# Values of band gaps for a set of crystals that contain oxygen

For 8 crystals that contain oxygen, I calculated the band gaps with vdW-DF3-opt1 in Quantum ESPRESSO 7.5, and the results are in the table below. These calculations start from structures that had already been relaxed with HSE06. Unlike the other columns, the mean atomic mass is simply worked out from the formula.

| crystal | structure | band gap (eV) | mean atomic mass (u) |
|---|---|---|---|
| TiO2 | Pbcn | 2.694 | 26.62 |
| TaBiO4 | I4_1/amd | 2.821 | 75.65 |
| Ta2O5 | Cmmm | 2.198 | 63.13 |
| Bi2SO2 | Pnnm | 0.883 | 96.40 |
| W3MoO12 | I4mm | 0.393 | 52.47 |
| La2MgSiO6 | R-3 | 4.088 | 42.62 |
| Zn2GaNO2 | Cmc2_1 | 1.063 | 41.08 |
| BiVO4 | I4_1/amd | 2.719 | 53.99 |

Looking at band gap, La2MgSiO6 comes out highest at 4.088 eV and W3MoO12 lowest at 0.393 eV. Between the band gap and the mean atomic mass there is no clear connection in these results.